The table below gives calculated values of the distance to the site's neighbours and change in volume per atom for 6 point defects in crystals that contain zirconium. All calculations used PW91 as implemented in SIESTA.

| crystal | crystal structure | defect | mean distance to neighbours (Å) | change in volume (%) |
|---|---|---|---|---|
| ZrTiPb2O6 | Amm2 | 8.33% N | 2.180 | 0.15 |
| BaZr2PbO6 | Pmm2 | 8.33% F | 2.265 | 1.40 |
| Zr2HfTiN4 | P4/mmm | 25% W | 2.230 | −2.35 |
| ZrHf2TiO8 | Pmm2 | F-doped, cell of 24 atoms | 2.051 | 1.16 |
| Ba2ZrTiO6 | Fm-3m | Pb-doped, cell of 40 atoms | 2.908 | −0.41 |
| ZrHf4N5 | Immm | 10% O | 2.356 | 0.20 |

The change in volume per atom and the distance to the site's neighbours do not appear to be related in any systematic way here. BaZr2PbO6 with 8.33% F shows the largest change in volume per atom in the set, 1.40 %, and Zr2HfTiN4 with 25% W the smallest, −2.35 %.